Computed band gaps for crystals with the rutile structure

For 11 crystals with the rutile structure I computed the band gaps with r2SCAN+D3(BJ). The calculations were carried out in the unnamed code, and the table summarizes the results. The mean atomic mass is given for reference and comes from the chemical formula, not from any calculation.

| crystal | mean atomic mass (u) | band gap (eV) |
|---|---|---|
| MgF2 | 21 | 8.14 |
| SnO2 | 50 | 1.84 |
| GeO2 | 35 | 2.60 |
| SiO2 | 20 | 6.64 |
| TiO2 | 27 | 2.23 |
| CS2 | 25 | 3.16 |
| RuO2 | 44 | 0.00 |
| RuSe2 | 86 | 0.00 |
| IrO2 | 75 | 0.00 |
| CO2 | 15 | 7.29 |
| VS2 | 38 | 0.00 |

As a rule, though not without exception, a crystal with a higher mean atomic mass has a smaller band gap here. The trend breaks down for SnO2 relative to VS2. Its mean atomic mass is higher, at 50 u against 38 u, but its band gap is larger, at 1.84 eV against 0.00 eV. The series CO2 7.29 eV, SiO2 6.64 eV, GeO2 2.60 eV, SnO2 1.84 eV differs only in one element, taken down a group, and the band gap falls monotonically along it.